How crystals of space group R3m compare in Debye temperature and volume per atom

SevenNet calculations at the SevenNet-l3i5 level supplied the Debye temperature and volume per atom of the 14 crystals of space group R3m collected here.

```
crystal,elastic Debye temperature (K),volume per atom (Å³)
Ga5AsP4,351.84,21.35
TaVSiC,382.05,12.64
GaHgSbSe,164.36,30.32
AlIn4P5,335.24,25.27
HfTiCO,435.66,11.53
GaHgSbTe,148.09,33.18
Zr5AlSiC3,500.36,16.21
Hf4VCN4,440.23,11.33
MgGa3InCdO8,451.16,12.02
AlWMo3S8,247.03,18.17
Ga2In3AsP4,315.60,24.81
MgRuN2,306.40,12.70
NbWC,320.32,13.63
Mg3AlInO6,539.79,11.82
```

A higher Debye temperature generally goes with a smaller volume per atom here, although individual crystals may not follow it. One pair that goes against it is Ga5AsP4 and MgRuN2. Although Ga5AsP4 has the higher Debye temperature, 351.84 K compared with 306.40 K, its volume per atom of 21.35 Å³ is larger than the 12.70 Å³ of MgRuN2. Compare Ga2In3AsP4 and NbWC: nearly equal in Debye temperature (315.60 K and 320.32 K), they differ clearly in volume per atom (24.81 Å³ and 13.63 Å³).